## Point defects in crystals that contain antimony: defect formation energy and maximum shift of a host atom

The table below lists the defect formation energy and maximum shift of a host atom of 10 point defects in crystals that contain antimony. I calculate all values with PET-OMAD-S in UPET 0.3.1.

| crystal | crystal structure | defect | defect formation energy (eV) | max. shift of a host atom (Å) |
|---|---|---|---|---|
| InSb | Cmcm | In vacancy (site 1 of 2), cell of 23 atoms | 0.8 | 1.166 |
| InAlSb2 | P-4m2 | Al vacancy, cell of 31 atoms | 2.1 | 0.425 |
| Sb4Te3Se3 | C2/m | Te-on-Sb antisite (next to 4 Se and 2 Te), cell of 30 atoms | 0.9 | 0.372 |
| AlSb | – | Al-on-Sb antisite, sheet, cell of 36 atoms | 0.8 | 0.264 |
| Ga4Sb3As | P-43m | Sb-on-Ga antisite, cell of 32 atoms | 1.3 | 0.222 |
| TiSb2 | I4/mcm | H interstitial, cell of 25 atoms | 0.6 | 0.187 |
| AlInSbAs | Pmm2 | Al interstitial, cell of 33 atoms | 1.8 | 0.100 |
| Ni2SbAs | P-6m2 | Sb vacancy, cell of 31 atoms | 2.0 | 0.086 |
| ScPdSb | half-Heusler | Cu interstitial, cell of 25 atoms | 1.0 | 0.056 |
| SrCu2Sb2 | P4/nmm | Cu vacancy (4-fold site), cell of 29 atoms | 0.3 | 0.049 |

The maximum shift of a host atom is largest for the In vacancy in InSb, at 1.166 Å, and smallest for the Cu vacancy in SrCu2Sb2, at 0.049 Å. I see no clear relation between the defect formation energy and the maximum shift of a host atom in this table. These are neutral defects, and the energies count atoms as exchanged with the pure elements.